**Crystals of space group R3m that contain arsenic: density, lattice parameter a and formation energy**

This table gathers calculated density, lattice parameter a and formation energy for 11 crystals of space group R3m that contain arsenic. The calculations were done in VASP 6.6.1 with revTPSS.

```
crystal	density (g/cm³)	a (Å)	formation energy (eV/atom)
Al2AsP	3.1	3.9467	-0.51
Al5As4P	3.4	3.9912	-0.48
K4ZnAsP	2.2	5.6798	-0.42
Al4SbAs2P	3.6	4.0664	-0.35
Al2SbAs	4.0	4.1931	-0.23
In2AsP	5.1	4.2532	-0.16
BeSiAs2	4.1	3.7726	-0.15
BeGeAs2	4.8	3.8339	-0.12
BeSnAs2	5.2	3.9648	-0.12
In5Sb4As	5.6	4.5731	-0.05
BePbAs2	6.5	4.0139	0.09
```

Of the crystals in the table, BePbAs2 has the highest formation energy, at 0.09 eV/atom, and Al2AsP has the lowest formation energy, at -0.51 eV/atom. On the whole, the formation energy goes up with the density: where the density is higher, the formation energy tends to be higher too.

Not every pair fits. Al2AsP has a density of 3.1 g/cm³ and K4ZnAsP one of 2.2 g/cm³, so the density of Al2AsP is higher, but the formation energy of Al2AsP is lower: -0.51 eV/atom, compared with -0.42 eV/atom for K4ZnAsP. Taking only the 5 crystals that contain phosphorus, we get a mean formation energy of -0.38 eV/atom. The other crystals give -0.10 eV/atom.